Listed below are 16 crystals that contain tantalum together with their density and volume per atom. Each value comes from a calculation with PBE in Quantum ESPRESSO.

| crystal | structure | density (g/cm³) | volume per atom (Å³) |
|---|---|---|---|
| TaMoC2 | R-3m | 11.57 | 10.8 |
| Ta3NbV2N6 | P3 | 10.43 | 10.9 |
| Ta3WC4 | Cmmm | 14.61 | 11.0 |
| Ta2NbCN2 | Cm | 11.63 | 11.8 |
| TaCo3 | R-3m | 12.43 | 12.0 |
| TaSiC2 | R3m | 7.80 | 12.4 |
| Mg2ScTaO6 | Fm-3m | 4.82 | 12.8 |
| K2TaNbO6 | P4/mmm | 5.70 | 13.0 |
| LaScTa2O8 | P2 | 7.11 | 13.1 |
| TaVO5 | P2_1/m | 5.59 | 13.2 |
| TaVO5 | Pmm2 | 5.56 | 13.3 |
| Ba2TaGaO6 | P4/mmm | 7.53 | 13.7 |
| Ca2TaBiO6 | P4/mmm | 6.16 | 15.2 |
| Ta3Nb2Ru5 | P2/m | 12.83 | 16.0 |
| TaMo3 | P4/mmm | 11.95 | 16.3 |
| ScTa | P4/mmm | 9.29 | 20.2 |

No consistent pattern links the volume per atom to the density here. Mean atomic mass in u divided by volume per atom in Å³, times 1.6605, gives the density in g/cm³. The largest volume per atom in the table belongs to ScTa (20.2 Å³), and the smallest belongs to TaMoC2 (10.8 Å³).